# Sheets that contain sulfur: ionisation energy, mean nearest-neighbour distance, band gap and electron affinity

Below you'll find the ionisation energy, mean nearest-neighbour distance, band gap and electron affinity of 9 sheets that contain sulfur. Everything was calculated in CP2K at the optB88-vdW level.

| crystal | form | ionisation energy (eV) | mean nearest-neighbour distance (Å) | band gap (eV) | electron affinity (eV) |
|---|---|---|---|---|---|
| ZrHfSnS6 | single layer | 6.8 | 2.530 | 1.05 | 5.8 |
| CdSnAs2S6 | single layer | 6.2 | 2.333 | 1.14 | 5.0 |
| WS2 | turned 180°, S over W | 5.5 | 2.427 | 1.42 | 4.1 |
| CdSnSb2S6 | single layer | 6.1 | 2.489 | 0.90 | 5.2 |
| BiSb3S6 | single layer | 6.5 | 2.680 | 0.89 | 5.6 |
| Pb8Se5S3 | single layer | 4.6 | 2.788 | 1.51 | 3.1 |
| CdSnP2S6 | single layer | 6.1 | 2.207 | 2.05 | 4.0 |
| ZrHfS4 | 2 layers | 6.8 | 2.554 | 1.12 | 5.7 |
| SrBiS2F | single layer | 5.4 | 2.578 | 0.94 | 4.5 |

There's a general trend here: the larger the electron affinity, the higher the ionisation energy, more or less. SrBiS2F and CdSnP2S6 don't follow the trend. The electron affinity of SrBiS2F is 4.5 eV, that of CdSnP2S6 4.0 eV, yet SrBiS2F has the lower ionisation energy: 5.4 eV against 6.1 eV.